Crystals of space group P-6m2 and their calculated mean nearest-neighbour distance, density and density of states near the Fermi level

The table below lists the mean nearest-neighbour distance, density and density of states near the Fermi level of 11 crystals of space group P-6m2, all of which were calculated with optB88-vdW in CP2K.

| crystal | mean nearest-neighbour distance (Å) | density (g/cm³) | DOS within 0.2 eV of the Fermi level (states/eV per atom) |
|---|---|---|---|
| ZnSiN2 | 1.85 | 4.05 | 0.4 |
| ZrHfN2 | 2.27 | 10.44 | 0.3 |
| NbWS4 | 2.45 | 5.92 | 0.4 |
| ReSnS4 | 2.53 | 5.77 | 0.4 |
| TaWSe4 | 2.59 | 8.47 | 0.4 |
| NbWSe4 | 2.59 | 7.40 | 0.5 |
| TaMo3As4 | 2.59 | 9.35 | 0.4 |
| TaWAs2Cl2 | 2.65 | 8.29 | 0.6 |
| ReSnSe4 | 2.68 | 7.14 | 0.6 |
| TaMoTe2Se2 | 2.69 | 7.66 | 0.6 |
| NbWTe4 | 2.80 | 7.78 | 0.5 |

The highest density in the table belongs to ZrHfN2 (10.44 g/cm³), and the lowest to ZnSiN2 (4.05 g/cm³). We see no clear relation between the mean nearest-neighbour distance and the density in this table. Along NbWS4 5.92 g/cm³, NbWSe4 7.40 g/cm³, NbWTe4 7.78 g/cm³, where only one element is replaced by the next one down its group, each step brings a rise in the density.